The density of states near the Fermi level and outward shift of the neighbours of point defects in crystals that contain sulfur

Below are the density of states near the Fermi level and outward shift of the neighbours of 7 point defects in crystals that contain sulfur. All values come from calculations with PBE in the unnamed plane-wave code.

```json
[
  {"crystal": "TaNbW2S8", "crystal structure": "–", "defect": "Ta-on-W antisite, sheet, cell of 36 atoms", "DOS within 0.4 eV of the Fermi level (states/eV per atom)": 0.44, "mean outward shift of neighbours (Å)": 0.039},
  {"crystal": "Hf2Te3S3", "crystal structure": "–", "defect": "Hf vacancy (site 1 of 2), sheet, cell of 31 atoms", "DOS within 0.4 eV of the Fermi level (states/eV per atom)": 0.16, "mean outward shift of neighbours (Å)": 0.030},
  {"crystal": "YS", "crystal structure": "rock salt", "defect": "S vacancy, cell of 31 atoms", "DOS within 0.4 eV of the Fermi level (states/eV per atom)": 0.49, "mean outward shift of neighbours (Å)": 0.016},
  {"crystal": "Ge2TeSe2S", "crystal structure": "–", "defect": "S-on-Ge antisite (next to 2 S and 4 Se), sheet, cell of 36 atoms", "DOS within 0.4 eV of the Fermi level (states/eV per atom)": 0.34, "mean outward shift of neighbours (Å)": 0.015},
  {"crystal": "GaCuS2", "crystal structure": "Pmn2_1", "defect": "Cu vacancy, cell of 31 atoms", "DOS within 0.4 eV of the Fermi level (states/eV per atom)": 0.13, "mean outward shift of neighbours (Å)": -0.039},
  {"crystal": "Lu3ScS4", "crystal structure": "Pm-3m", "defect": "S vacancy (next to 6 Lu), cell of 31 atoms", "DOS within 0.4 eV of the Fermi level (states/eV per atom)": 0.51, "mean outward shift of neighbours (Å)": -0.063},
  {"crystal": "TaAgS3", "crystal structure": "Cmcm", "defect": "S vacancy (10-fold site), cell of 29 atoms", "DOS within 0.4 eV of the Fermi level (states/eV per atom)": 0.24, "mean outward shift of neighbours (Å)": -0.189}
]
```

No crystal in the table has an outward shift of the neighbours above that of the Ta-on-W antisite in TaNbW2S8, which is 0.039 Å, and none has one below that of the S vacancy in TaAgS3, which is -0.189 Å. No clear connection between the outward shift of the neighbours and the density of states near the Fermi level can be read from this table.